## Computed bulk modulus, transverse speed of sound, longitudinal speed of sound and density for crystals of two elements

The table lists the bulk modulus, transverse speed of sound, longitudinal speed of sound and density of 17 crystals of two elements, calculated with PET-OMAD-S in UPET.

| crystal | bulk modulus (GPa) | transverse speed of sound (km/s) | longitudinal speed of sound (km/s) | density (g/cm³) |
|---|---|---|---|---|
| As2Se5 (Fdd2) | 6 | 1.17 | 1.778 | 4.459 |
| InI (Cmcm) | 19 | 1.30 | 2.339 | 5.818 |
| HfS2 (Fd-3m) | 45 | 2.20 | 3.712 | 6.076 |
| CaS (rock salt) | 62 | 3.87 | 6.554 | 2.681 |
| ZnS (zinc blende) | 76 | 2.81 | 5.341 | 4.210 |
| SnP (rock salt) | 78 | 2.70 | 4.781 | 5.941 |
| TiAl2 (Cmcm) | 98 | 4.24 | 7.178 | 3.566 |
| MgPd (P4/mmm) | 99 | 2.32 | 4.616 | 6.987 |
| Al2Cu (antifluorite) | 99 | 3.59 | 6.406 | 4.153 |
| ZrSi2 (Cmcm) | 126 | 4.33 | 7.088 | 5.004 |
| WO3 (Cmcm) | 165 | 3.15 | 6.089 | 6.897 |
| GaIr (Pnma) | 195 | 2.07 | 4.352 | 14.730 |
| TiMo3 (R-3m) | 217 | 2.76 | 5.830 | 9.139 |
| CuIr (P4/mmm) | 234 | 2.23 | 4.562 | 16.520 |
| LaPd3 (Cu3Au type) | 235 | 3.25 | 5.987 | 10.809 |
| CuIr (WC type) | 250 | 2.43 | 4.810 | 16.380 |
| CdIr4 (R-3m) | 272 | 2.59 | 4.763 | 19.774 |

In most cases, the bulk modulus is higher where the density is higher. Compared with Al2Cu, HfS2 has a higher density, 6.076 g/cm³ against 4.153 g/cm³, and nevertheless a lower bulk modulus, 45 GPa against 99 GPa. The comparison of InI with TiAl2 shows the same kind of deviation, as InI has a higher density, 5.818 g/cm³ compared with 3.566 g/cm³, and nevertheless a lower bulk modulus, 19 GPa compared with 98 GPa.